### Data on volume per atom and density for crystals of three elements

Calculations with r2SCAN+SOC in the unnamed code gave the volume per atom and density shown here for 8 crystals of three elements. Mean atomic mass: obtained from the formula, not computed.

| crystal | volume per atom (Å³) | mean atomic mass (u) | density (g/cm³) |
|---|---|---|---|
| Nb3AlC2 (P6_3/mmc) | 13.4 | 54.95 | 6.8 |
| HfInN2 (P4/mmm) | 12.4 | 80.33 | 10.7 |
| Hf2AlSi2 (Immm) | 16.6 | 88.03 | 8.8 |
| Ge3Sn2C (P3m1) | 22.4 | 77.89 | 5.8 |
| Hf3TaC4 (Pm-3m) | 12.1 | 95.56 | 13.2 |
| NbSiC (P4/nmm) | 11.9 | 44.33 | 6.2 |
| V2W3C5 (P-6m2) | 10.0 | 71.35 | 11.9 |
| In2PN (R3m) | 20.4 | 68.66 | 5.6 |

Where the volume per atom is larger, the density is mostly lower. An exception is HfInN2: its volume per atom is larger than that of NbSiC (12.4 Å³ against 11.9 Å³), but its density is higher (10.7 g/cm³ against 6.2 g/cm³).

The higher density of HfInN2, despite its larger volume per atom, follows from its heavier atoms. The mean atomic mass is 80.33 u, compared with 44.33 u for NbSiC. Hf3TaC4 and NbSiC have nearly the same volume per atom (12.1 Å³ and 11.9 Å³), but their density differs clearly: 13.2 g/cm³ and 6.2 g/cm³.